This table gathers calculated values of band gaps for 13 crystals that contain oxygen. The calculations used PBE and were run in Quantum ESPRESSO. The geometries used here come from earlier relaxations with PBEsol. The mean atomic mass is set by the formula, not by the calculations.

```
crystal                    mean atomic mass (u)  band gap (eV)
Cu2SO (P2_1/m)                             43.8          0.000
V3IrO8 (C2/m)                              39.4          0.000
MgZn2CuO4 (P3m1)                           35.3          0.000
VMnS2O2 (Pm)                               33.7          0.000
Bi4TeSeO4 (Cmmm)                          110.6          0.146
Zr2InAuO6 (Pmm2)                           59.0          0.868
SiPbO3 (cubic perovskite)                  56.7          1.572
SnO2 (P6_222)                              50.2          1.965
PbSbAsO6 (P-31c)                           55.5          2.037
ScNbO4 (I-4m2)                             33.6          2.141
Y2WSiO8 (I-4)                              43.1          2.938
BaCaHf2O6 (P4/mmm)                         63.0          3.731
SiO2 (P2_12_12_1)                          20.0          5.617
```

In this table, the band gap and the mean atomic mass show no clear relation.

As is usual for PBE, the band gaps are expected to be smaller than measured.